### Point defects in crystals that contain aluminium: change in volume per atom and distance to the site's neighbours

Listed below are 12 point defects in crystals that contain aluminium with their change in volume per atom and distance to the site's neighbours. The values were calculated in VASP at the PBEsol level.

| crystal | crystal structure | defect | change in volume (%) | mean distance to neighbours (Å) |
|---|---|---|---|---|
| AlInSbAs | Pm | Sn-doped, cell of 32 atoms | 1.894 | 2.7742 |
| AlGaIn2As4 | R3m | 12.5% Ge | -0.460 | 2.5012 |
| SrAl4 | I4/mmm | 5% Ge | -0.323 | 2.6266 |
| AlGa2In3Sb6 | P3m1 | Sn-doped, cell of 36 atoms | 0.725 | 2.8329 |
| AlGaIn2O6 | P-6m2 | 16.7% F | 6.428 | 1.9703 |
| Al2Ga3Sb5 | R3m | Zn-doped, cell of 30 atoms | -0.457 | 2.6088 |
| Al2CoNi3 | P4mm | Si-doped, cell of 24 atoms | -1.074 | 2.3470 |
| Al2SbAs | P-4m2 | 5% Hg | 0.578 | 2.6913 |
| Al4Ni3Pt | R3 | 6.25% Ga | 0.036 | 2.6886 |
| Al2Ga3InSb6 | P3m1 | Zn-doped, cell of 36 atoms | -0.796 | 2.6156 |
| AlGa3Sb4 | R3m | 16.7% Si | 0.289 | 2.6124 |
| AlInCu2O4 | C2/m | 6.25% Cl | 3.075 | 2.5475 |

No clear relation between the change in volume per atom and the distance to the site's neighbours was seen in this table. Of the crystals in the table, 6 contain antimony. Their distance to the site's neighbours averaged 2.6892 Å, whereas the others averaged 2.4469 Å.